## Crystals with the Heusler structure that contain nickel: volume per atom, density of states near the Fermi level, Fermi velocity and Drude plasma energy

For each of 9 crystals with the Heusler structure that contain nickel, the table shows the volume per atom, density of states near the Fermi level, Fermi velocity and Drude plasma energy. These are calculated values (PBEsol, the unnamed code).

| crystal | volume per atom (Å³) | DOS within 0.2 eV of the Fermi level (states/eV per atom) | mean Fermi velocity (×10⁵ m/s) | Drude plasma energy (eV) |
|---|---|---|---|---|
| VAlNi2 | 11.77 | 0.966 | 2.3 | 3.6 |
| TiAlNi2 | 12.37 | 0.855 | 3.1 | 4.3 |
| ZrAlNi2 | 13.88 | 0.800 | 3.4 | 4.5 |
| TaAlNi2 | 12.97 | 0.584 | 3.5 | 4.1 |
| HfAlNi2 | 13.65 | 0.709 | 3.8 | 4.7 |
| Al2NiRu | 12.44 | 0.396 | 4.5 | 4.9 |
| Al2NiRh | 12.57 | 0.609 | 4.9 | 6.5 |
| In2NiAg | 17.14 | 0.274 | 10.1 | 6.7 |
| Al2NiCu | 12.23 | 0.228 | 10.2 | 7.2 |

The Drude plasma energy mostly goes up with the Fermi velocity. The tendency does not hold for TaAlNi2 and TiAlNi2. With 3.5 ×10⁵ m/s, TaAlNi2 has a higher Fermi velocity than TiAlNi2 (3.1 ×10⁵ m/s), while its Drude plasma energy, 4.1 eV, is lower than that of TiAlNi2 (4.3 eV). Swapping one element for the next one down its group raises the Drude plasma energy each time: TiAlNi2 4.3 eV, ZrAlNi2 4.5 eV, HfAlNi2 4.7 eV.